### Crystals of three elements: minimum direct gap and density

Below are the minimum direct gap and density of 8 crystals of three elements. All values were calculated with PBE+SOC using VASP 6.6.1.

```
crystal                    minimum direct gap (eV)  density (g/cm³)
CaTiO3 (cubic perovskite)                    2.249            3.844
SrTiO3 (cubic perovskite)                    2.095            4.967
AlGa2N3 (P3m1)                               2.144            5.066
B2SbAs (P-4m2)                               0.817            5.616
BaTiO3 (cubic perovskite)                    1.765            5.894
Ga2InN3 (P3m1)                               0.328            6.224
BaSnO3 (cubic perovskite)                    0.805            6.881
PbTiO3 (cubic perovskite)                    1.613            8.101
```

Where the density is higher, the minimum direct gap is usually smaller. The trend does not hold for PbTiO3 compared with Ga2InN3. With 8.101 g/cm³ against 6.224 g/cm³, PbTiO3 has the higher density, but its minimum direct gap of 1.613 eV is larger than that of Ga2InN3, which is 0.328 eV.